**Crystals that contain lutetium: density and minimum direct gap**

Here we turn to 7 crystals that contain lutetium. Their density and minimum direct gap, as calculated with PBE in the unnamed plane-wave code, are listed in the table that follows. The volumes obtained with PBE generally lie slightly above the measured values, and the densities therefore slightly below.

```
crystal            density (g/cm³)  minimum direct gap (eV)
LuGaO3 (R3c)                 8.327                      3.2
LuHS (P4/nmm)                7.960                      0.4
LuHO2 (Pmn2_1)               7.733                      4.4
La2Lu2Y2O9 (P3m1)            7.266                      3.7
LuAgSeS (I4_1md)             7.191                      1.6
LuCuSeS (I4_1md)             6.982                      1.4
LuVO4 (I4_1/amd)             6.119                      2.9
```

Setting the density beside the minimum direct gap, we see no recognizable trend in the values of this table.